**Table of ionisation energy, minimum direct gap and electron affinity for sheets that contain selenium**

In this exercise we look at 8 sheets that contain selenium. Their ionisation energy, minimum direct gap and electron affinity were calculated with PBE0@PBE, using GPAW, and are listed in the table. Before these calculations, the structures had been relaxed with another method, rev-vdW-DF2.

| crystal | form | ionisation energy (eV) | minimum direct gap (eV) | electron affinity (eV) |
|---|---|---|---|---|
| PbSeO3 | single layer | 7.202 | 5.759 | 1.6 |
| GaSe | single layer | 6.633 | 3.595 | 3.2 |
| CdPSe3 | 2 layers | 6.624 | 3.027 | 3.8 |
| ZrSeS | 4 layers | 6.636 | 2.978 | 4.5 |
| WSe2 | single layer | 5.712 | 2.946 | 2.8 |
| PtSn3Se8 | 2 layers | 6.695 | 2.154 | 4.5 |
| PbSe | 3 layers | 5.131 | 2.072 | 3.1 |
| Sb2Se3 | 2 layers | 5.652 | 1.975 | 3.8 |

In most cases, a crystal with a larger minimum direct gap also has a higher ionisation energy. Against this tendency, CdPSe3 has a larger minimum direct gap than PtSn3Se8 (3.027 eV against 2.154 eV) and still a lower ionisation energy (6.624 eV against 6.695 eV). The minimum direct gap ranges from 1.975 eV for Sb2Se3 to 5.759 eV for PbSeO3.